# Calculated Young's modulus and Debye temperature of crystals of space group C2/m

Calculated values of the Young's modulus and Debye temperature for 15 crystals of space group C2/m are summarized below. The calculations used PET-OMAD-S as implemented in UPET.

```json
[
  {"crystal": "HfTa2W2C5", "Young's modulus (GPa)": 396.28, "elastic Debye temperature (K)": 484.40},
  {"crystal": "TlBiTeSe", "Young's modulus (GPa)": 44.54, "elastic Debye temperature (K)": 152.14},
  {"crystal": "TaPd5", "Young's modulus (GPa)": 222.40, "elastic Debye temperature (K)": 341.17},
  {"crystal": "Hf3Ti2NbN6", "Young's modulus (GPa)": 377.41, "elastic Debye temperature (K)": 566.09},
  {"crystal": "La4SeSO4", "Young's modulus (GPa)": 102.46, "elastic Debye temperature (K)": 310.16},
  {"crystal": "HfTi2V3N6", "Young's modulus (GPa)": 371.87, "elastic Debye temperature (K)": 689.44},
  {"crystal": "Ge3SnSe4", "Young's modulus (GPa)": 73.18, "elastic Debye temperature (K)": 256.98},
  {"crystal": "K3La2YTe6", "Young's modulus (GPa)": 32.41, "elastic Debye temperature (K)": 163.25},
  {"crystal": "Y2Ge2O7", "Young's modulus (GPa)": 122.25, "elastic Debye temperature (K)": 432.71},
  {"crystal": "Al3Sn", "Young's modulus (GPa)": 31.96, "elastic Debye temperature (K)": 203.98},
  {"crystal": "WAs2", "Young's modulus (GPa)": 204.90, "elastic Debye temperature (K)": 350.12},
  {"crystal": "VMoSi4", "Young's modulus (GPa)": 352.66, "elastic Debye temperature (K)": 723.20},
  {"crystal": "Si5Ge", "Young's modulus (GPa)": 122.01, "elastic Debye temperature (K)": 496.05},
  {"crystal": "Ti4V3N7", "Young's modulus (GPa)": 368.64, "elastic Debye temperature (K)": 792.68},
  {"crystal": "Ta4Nb2N3", "Young's modulus (GPa)": 306.10, "elastic Debye temperature (K)": 418.32}
]
```

The Young's modulus ranges from 31.96 GPa for Al3Sn to 396.28 GPa for HfTa2W2C5. In general, the Young's modulus is higher where the Debye temperature is higher, with some exceptions. VMoSi4 runs against this trend. Its Debye temperature is higher than that of HfTa2W2C5 (723.20 K against 484.40 K), yet its Young's modulus is lower (352.66 GPa against 396.28 GPa). A further exception is found for Si5Ge and TaPd5: Si5Ge has the higher Debye temperature (496.05 K against 341.17 K), yet its Young's modulus of 122.01 GPa is lower than the value of 222.40 GPa for TaPd5. The 3 crystals that contain hafnium have a mean Young's modulus of 381.85 GPa, the others one of 165.29 GPa.

These results do not indicate whether the crystals can all be made. Some of them have so far existed only on paper.